Below are the density of states near the Fermi level, surface energy and mean nearest-neighbour distance for 10 films with (0001) faces. I obtained every value from PBEsol calculations run in GPAW.

```
crystal,crystal structure,film,DOS within 0.2 eV of the Fermi level (states/eV per atom),surface energy (J/m²),mean nearest-neighbour distance (Å)
Y(0001),hcp,8.4 Å,2.2,1.1,3.434
Au(0001),hcp,21.9 Å,0.3,1.0,2.877
Rh3W(0001),P6_3/mmc,10.8 Å,1.0,2.8,2.602
Ti(0001),hcp,11.6 Å,1.4,2.2,2.751
Pd(0001),P6_3/mmc,11.3 Å,2.2,1.6,2.736
Rh(0001),hcp,8.7 Å,2.0,2.3,2.648
TaCo3(0001),R-3m,16.4 Å,1.3,3.1,2.467
Li3Ga2(0001),R-3m,9.2 Å,0.5,1.9,2.585
Ru(0001),hcp,4.3 Å,1.3,2.9,2.508
Zr(0001),hcp,10.2 Å,1.6,1.8,3.027
```

On the whole, a smaller mean nearest-neighbour distance is mostly found in the crystals whose surface energy is higher. The trend does not hold for Rh(0001) and Li3Ga2(0001). Although the surface energy of Rh(0001) is higher (2.3 J/m² compared with 1.9 J/m²), its mean nearest-neighbour distance of 2.648 Å is larger than the 2.585 Å of Li3Ga2(0001). Among these results, TaCo3(0001) has the smallest mean nearest-neighbour distance (2.467 Å) and Y(0001) the largest mean nearest-neighbour distance (3.434 Å).